For 12 crystals of space group P2 that contain oxygen we calculated the density and lattice parameter b with PET-OMat-S in UPET 0.3.1, and the results are gathered in the table below. The mean atomic mass is included for reference and is fixed by the formula, not by any calculation.

```
crystal	density (g/cm³)	mean atomic mass (u)	b (Å)
Na6WSiO8	4.031	30	6.77
Na6WGeO8	4.383	33	6.70
Na6WSnO8	4.606	36	6.70
MgZnTe2O8	5.651	39	5.71
Na6WPbO8	5.171	41	6.74
HfV2MoO8	5.513	42	5.51
SiSn3O8	6.354	43	5.66
Co2WMoO8	6.438	44	5.74
ZrSn3O8	6.377	48	5.81
Cu4SeSO2	5.581	50	4.56
ZrHf2TiO8	6.326	52	5.60
Hf2WGeO8	7.194	62	5.70
```

The lattice parameter b ranges from 4.56 Å for Cu4SeSO2 up to 6.77 Å for Na6WSiO8. Crystals with a larger lattice parameter b mostly have a lower mean atomic mass, although the trend is not strict. One exception to this is ZrSn3O8, which has a larger lattice parameter b than HfV2MoO8 (5.81 Å against 5.51 Å), yet its mean atomic mass of 48 u is higher than the 42 u of HfV2MoO8. A further exception is found in Hf2WGeO8 and Cu4SeSO2, where Hf2WGeO8 has the larger lattice parameter b of the two (5.70 Å versus 4.56 Å) while its mean atomic mass (62 u) is higher than that of Cu4SeSO2 (50 u). Splitting the table helps here: the 4 crystals that contain sodium reach a mean lattice parameter b of 6.73 Å, and the remaining ones 5.54 Å. A similar lattice parameter b does not guarantee a similar mean atomic mass, as Co2WMoO8 and Hf2WGeO8 show. Their lattice parameter b values are 5.74 Å and 5.70 Å, but their mean atomic mass values are 44 u and 62 u.